We calculate the densities of states near the Fermi level of 8 crystals of space group I4/mmm with r2SCAN, running GPAW, and collect the results in this table. We take the crystal structures from relaxations carried out with PBEsol. We derive the mean atomic mass from the chemical formula, not from the calculations.

```
crystal	DOS within 0.2 eV of the Fermi level (states/eV per atom)	mean atomic mass (u)
Ti8Cr	1.70	48.3
ZrCo2Si2	0.42	53.1
CaNi2As2	0.47	61.5
YCu2Ge2	0.21	72.3
SrCu2As2	0.34	72.9
TiAu2	0.44	147.3
ZrAu2	0.52	161.7
HfAu2	0.46	190.8
```

Knowing the mean atomic mass of a crystal here tells little about its density of states near the Fermi level. The series TiAu2 0.44 states/eV per atom, ZrAu2 0.52 states/eV per atom, HfAu2 0.46 states/eV per atom, in which one element descends its group, shows no consistent rise or fall in the density of states near the Fermi level.